# Calculated values: Fermi velocity, Young's modulus, bulk modulus and Poisson's ratio of crystals of three elements

Below, 13 crystals of three elements with their Fermi velocity, Young's modulus, bulk modulus and Poisson's ratio, each value calculated at the r2SCAN level in the unnamed code.

| crystal | structure | mean Fermi velocity (×10⁵ m/s) | Young's modulus (GPa) | bulk modulus (GPa) | Poisson's ratio |
|---|---|---|---|---|---|
| TiWC | P3m1 | 2.333 | 337 | 257.37 | 0.28 |
| ZrCuN2 | P3m1 | 2.387 | 184 | 192.80 | 0.34 |
| BaAlGa | P-6m2 | 3.344 | 68 | 39.99 | 0.21 |
| Li2TiAl | Heusler | 3.536 | 118 | 61.98 | 0.18 |
| LaPtSb | P-6m2 | 3.637 | 83 | 95.66 | 0.35 |
| VMoN2 | Imm2 | 4.040 | 589 | 364.75 | 0.23 |
| Al2RhIr | P3m1 | 5.153 | 186 | 176.29 | 0.32 |
| TaVW2 | P4/mmm | 5.697 | 188 | 254.87 | 0.38 |
| HfTiN2 | P4/mmm | 7.541 | 451 | 282.22 | 0.23 |
| ZrTaC2 | P4/mmm | 8.004 | 497 | 282.72 | 0.21 |
| Al2CuAg | P3m1 | 8.719 | 90 | 108.37 | 0.36 |
| ZnNiSn2 | P-3m1 | 9.194 | 103 | 85.01 | 0.30 |
| InCuAg | half-Heusler | 12.079 | 39 | 81.46 | 0.42 |

In most cases, the crystal with the higher Young's modulus also has the higher bulk modulus. Li2TiAl and LaPtSb do not fit the tendency. The Young's modulus of Li2TiAl is higher (118 GPa against 83 GPa), while its bulk modulus is lower (61.98 GPa against 95.66 GPa).